Crystals of space group Pnnm: formation energy and band gap

Using GPAW 26.7.0 and r2SCAN, the formation energy and band gap were calculated for 6 crystals of space group Pnnm. The results are tabulated below.

```json
[
  {"crystal": "WSb2", "formation energy (eV/atom)": 0.390, "band gap (eV)": 0.00},
  {"crystal": "OsSb2", "formation energy (eV/atom)": -0.077, "band gap (eV)": 0.50},
  {"crystal": "MgB2C2", "formation energy (eV/atom)": -0.263, "band gap (eV)": 1.59},
  {"crystal": "FeP2", "formation energy (eV/atom)": -0.417, "band gap (eV)": 0.66},
  {"crystal": "CdCl2", "formation energy (eV/atom)": -1.349, "band gap (eV)": 3.31},
  {"crystal": "CaCl2", "formation energy (eV/atom)": -2.733, "band gap (eV)": 6.03}
]
```

Among the crystals listed, CaCl2 has the largest band gap, at 6.03 eV, while WSb2 has the smallest, at 0.00 eV. There is a general tendency for the formation energy to decrease as the band gap increases, with some departures from it. MgB2C2 and FeP2 run counter to this tendency. MgB2C2 has the larger band gap of the two, 1.59 eV against 0.66 eV, but a higher formation energy, −0.263 eV/atom against −0.417 eV/atom.